This table holds calculated density and mean nearest-neighbour distance for 10 crystals that contain lead. The method is HSE06, and the program is the unnamed code. Unlike the other columns, the mean atomic mass is taken from the formula alone.

\begin{tabular}{lrrr}
\hline
crystal & density (g/cm³) & mean nearest-neighbour distance (Å) & mean atomic mass (u) \\
\hline
Sn3Pb (I-42d) & 8.172 & 3.035 & 140.83 \\
BaTi2PbO6 (Pmm2) & 7.001 & 2.008 & 53.63 \\
PbS (CsCl type) & 8.341 & 3.139 & 119.63 \\
BaPbO3 (R3m) & 8.366 & 2.312 & 78.51 \\
Sn3PbTe4 (Pm-3m) & 6.808 & 3.199 & 134.22 \\
PbTe (rock salt) & 8.033 & 3.259 & 167.40 \\
TiPbS3 (P4mm) & 4.728 & 2.391 & 70.25 \\
TiPbS3 (cubic perovskite) & 5.480 & 2.566 & 70.25 \\
Ti4ZnPbN2 (P-6m2) & 7.332 & 2.286 & 61.51 \\
Ba2CaTi4PbO12 (Fmm2) & 6.035 & 2.006 & 45.27 \\
\hline
\end{tabular}

The mean nearest-neighbour distance ranges from 2.006 Å for Ba2CaTi4PbO12 up to 3.259 Å for PbTe. Crystals with a larger mean nearest-neighbour distance mostly have a higher mean atomic mass too. Compare TiPbS3 (cubic perovskite) and BaPbO3. The mean nearest-neighbour distance of TiPbS3 (cubic perovskite) is larger, 2.566 Å against 2.312 Å, but its mean atomic mass is lower: 70.25 u against 78.51 u.